Calculations with optB88-vdW in CP2K 2026.2 gave the transverse speed of sound, Young's modulus, Poisson's ratio and longitudinal speed of sound for 18 crystals that contain silicon, which are tabulated below.

```
crystal	transverse speed of sound (km/s)	Young's modulus (GPa)	Poisson's ratio	longitudinal speed of sound (km/s)
AuSi (NiAs type)	1.2	43	0.43	3.5
La2AlSi (Amm2)	2.7	87	0.24	4.5
SiSn (zinc blende)	3.0	91	0.21	4.9
LiInSi (half-Heusler)	3.1	92	0.18	5.0
ZrSiTe (P4/nmm)	2.6	92	0.19	4.2
HgSiPN (P3m1)	2.5	104	0.30	4.7
Si2Ge3Sn (Imm2)	3.2	108	0.20	5.2
Si7Ge4Sn3 (Cm)	3.4	111	0.20	5.5
NiSi2 (fluorite)	3.1	120	0.35	6.4
SiGe (Cm)	3.8	132	0.19	6.2
SiGe (wurtzite)	3.8	132	0.19	6.2
SiGe (zinc blende)	3.9	133	0.19	6.2
CoSi2 (fluorite)	3.5	159	0.34	7.0
HfSiGe (Fdd2)	3.1	203	0.21	5.1
ZrSiS (P4/nmm)	4.3	217	0.22	7.1
ZnSiN2 (P3m1)	4.4	227	0.26	7.8
RuSi (CsCl type)	3.3	243	0.33	6.6
SiC (zinc blende)	7.8	449	0.15	12.2
```

In general, a higher longitudinal speed of sound went together with a higher Young's modulus, although not in every case. The tendency did not hold for NiSi2 compared with HfSiGe: with a higher longitudinal speed of sound (6.4 km/s against 5.1 km/s), NiSi2 had a lower Young's modulus, 120 GPa against 203 GPa. The Young's modulus ranged from 43 GPa for AuSi to 449 GPa for SiC.